**Crystals that contain oxygen compared by shear modulus, net spin moment per atom and band gap**

The table collects calculated shear modulus, net spin moment per atom and band gap for 13 crystals that contain oxygen. The method was PBEsol, and the unnamed program. The calculations leave open whether each of these crystals can be made, and some of them have so far existed only on paper.

<table>
<tr><th>crystal</th><th>shear modulus (GPa)</th><th>net moment per atom (μB)</th><th>band gap (eV)</th></tr>
<tr><td>MgCr2O4 (I4_1/amd)</td><td>60.23</td><td>0.0</td><td>1.38</td></tr>
<tr><td>NiO (R-3m)</td><td>76.18</td><td>0.0</td><td>0.73</td></tr>
<tr><td>MgCoGeO4 (Imma)</td><td>73.69</td><td>0.0</td><td>0.55</td></tr>
<tr><td>VCdO3 (P4mm)</td><td>17.49</td><td>0.1</td><td>0.00</td></tr>
<tr><td>Lu2WMoO8 (Immm)</td><td>78.15</td><td>0.2</td><td>0.00</td></tr>
<tr><td>InMoO4 (Cmmm)</td><td>80.04</td><td>0.2</td><td>0.00</td></tr>
<tr><td>Cu2GeSnO6 (R3)</td><td>61.43</td><td>0.2</td><td>0.00</td></tr>
<tr><td>Sr2ScMnO5F (Pmmm)</td><td>91.07</td><td>0.3</td><td>0.00</td></tr>
<tr><td>VO2 (rutile)</td><td>119.42</td><td>0.3</td><td>0.00</td></tr>
<tr><td>NbVMn2O7 (Cm)</td><td>32.78</td><td>0.9</td><td>0.44</td></tr>
<tr><td>Gd3YSc4O12 (Pm)</td><td>85.18</td><td>1.1</td><td>3.35</td></tr>
<tr><td>Ba2Mn2As2O (P6_3/mmc)</td><td>31.79</td><td>1.4</td><td>0.00</td></tr>
<tr><td>Gd3GaO6 (R3)</td><td>54.18</td><td>2.1</td><td>3.14</td></tr>
</table>

The highest shear modulus in the table belongs to VO2, at 119.42 GPa, and the lowest to VCdO3, at 17.49 GPa. In this table, band gap and shear modulus show no clear relation to each other.